MACE was used with MACE-MPA-0 to calculate minimum optical phonon frequency and maximum zone-centre phonon frequency without LO shift. The calculations cover 8 crystals of two elements. The table below gives the results. The column for mean atomic mass does not come from the calculations. It is derived from the formula of each crystal.

```
crystal,structure,min. optical phonon at Γ (cm⁻¹),"max. phonon at Γ, no LO shift (cm⁻¹)",mean atomic mass (u)
NbPt2,Immm,89.45,177,161.0
HgPd,P4/mmm,110.58,141,153.5
TiW,Cmme,41.84,171,115.9
Zr2Cu,I4/mcm,66.45,184,82.0
PdS,NiAs type,60.38,200,69.2
AlAg,Pmmn,81.89,255,67.4
CoCu3,P-6m2,75.18,237,62.4
ZrAl3,Cu3Au type,195.62,321,43.0
```

Of all crystals in the table, ZrAl3 has the highest maximum zone-centre phonon frequency without LO shift, with 321 cm⁻¹. HgPd has the lowest, with 141 cm⁻¹. The maximum zone-centre phonon frequency without LO shift and the mean atomic mass mostly move in opposite directions. Where the maximum zone-centre phonon frequency without LO shift is higher, the mean atomic mass is usually lower. NbPt2 and HgPd are an example of an exception. Although the maximum zone-centre phonon frequency without LO shift of NbPt2 is higher, at 177 cm⁻¹ against 141 cm⁻¹, its mean atomic mass is higher, at 161.0 u against 153.5 u.